Calculations with GPAW 26.7.0 at the PBE level furnish the volume per atom, density and density of states near the Fermi level of the 11 crystals of three elements collected in the following table. The mean atomic mass depends only on the formula and is therefore not a calculated quantity.

```
crystal,volume per atom (Å³),density (g/cm³),mean atomic mass (u),DOS within 0.2 eV of the Fermi level (states/eV per atom)
KNaBr3 (R-3c),33.35,3.006,60,1.257
TeSeO2 (P4/mmm),21.43,4.622,60,0.788
ZrVSi2 (Pmc2_1),15.69,5.247,50,0.671
TiCrC (P3m1),11.29,5.483,37,0.841
MnMoSi2 (P2_1),13.33,6.449,52,0.782
CsNaAu2 (P4/mmm),30.96,7.371,137,0.079
AuSn8Sb (C222),28.15,7.483,127,0.497
AlRhRu (I4mm),13.87,9.220,77,1.399
Cu2AuSn (Amm2),16.61,11.064,111,0.289
Hf5TaC4 (P3m1),15.07,12.361,112,0.507
TaNbW2 (Pmmm),16.96,15.707,160,0.713
```

There is a general tendency for the mean atomic mass to be higher in those crystals whose density is higher. Compare TiCrC with KNaBr3. With 5.483 g/cm³ against 3.006 g/cm³, TiCrC has a higher density, yet its mean atomic mass of 37 u is lower than the 60 u of KNaBr3. KNaBr3 has the heavier atoms, yet it is the less dense of the two. The explanation lies in the room they occupy: the volume per atom is 33.35 Å³ for KNaBr3, against 11.29 Å³ for TiCrC. No crystal in the table exceeds TaNbW2 in density (15.707 g/cm³), and none falls below KNaBr3 (3.006 g/cm³). It is usual for PBE to give slightly too large a volume, and therefore slightly too low a density.